Calculations with r2SCAN, carried out in the unnamed plane-wave code, provide the mean nearest-neighbour distance and net spin moment per atom of the 7 crystals of three elements listed in the table below.

| crystal | structure | mean nearest-neighbour distance (Å) | net moment per atom (μB) |
|---|---|---|---|
| MnZn4Se5 | R3m | 2.4607 | 0.5 |
| MnCd3S4 | Pmm2 | 2.4798 | 0.0 |
| NbCoCu | Imma | 2.5284 | 0.7 |
| Nb3VO8 | Cmmm | 1.9994 | 0.3 |
| AlNi2O4 | spinel | 1.8539 | 0.4 |
| ZnCuO2 | P3m1 | 1.9436 | 0.2 |
| MnHO2 | Pmn2_1 | 1.3816 | 1.0 |

For the crystals considered here, the mean nearest-neighbour distance and the net spin moment per atom vary largely independently of each other.